**Shortest interatomic distance and volume per atom for a set of crystals of two elements**

This table holds 8 crystals of two elements. Each row gives the shortest interatomic distance and volume per atom, calculated with LDA in the unnamed code.

| crystal | shortest distance (Å) | volume per atom (Å³) |
|---|---|---|
| BN (zinc blende) | 1.55 | 5.74 |
| Al2O3 (corundum) | 1.84 | 8.32 |
| WC (P-6m2) | 2.18 | 10.13 |
| BeSe (zinc blende) | 2.20 | 16.40 |
| CdS (zinc blende) | 2.49 | 23.85 |
| Mg2Sn (Fm-3m) | 2.89 | 24.66 |
| MgTe (wurtzite) | 2.76 | 32.30 |
| CdTe (zinc blende) | 2.77 | 32.91 |

The volume per atom of CdTe is 32.91 Å³. This is the largest value here. The smallest value belongs to BN, at 5.74 Å³. The volume per atom and the shortest interatomic distance tend to rise together. A larger volume per atom usually goes with a larger shortest interatomic distance. An exception is MgTe against Mg2Sn: MgTe has the larger volume per atom of the two (32.30 Å³ against 24.66 Å³), yet its shortest interatomic distance of 2.76 Å is smaller than that of Mg2Sn (2.89 Å). LDA tends to underestimate volumes slightly. As a result, its densities are slightly too high.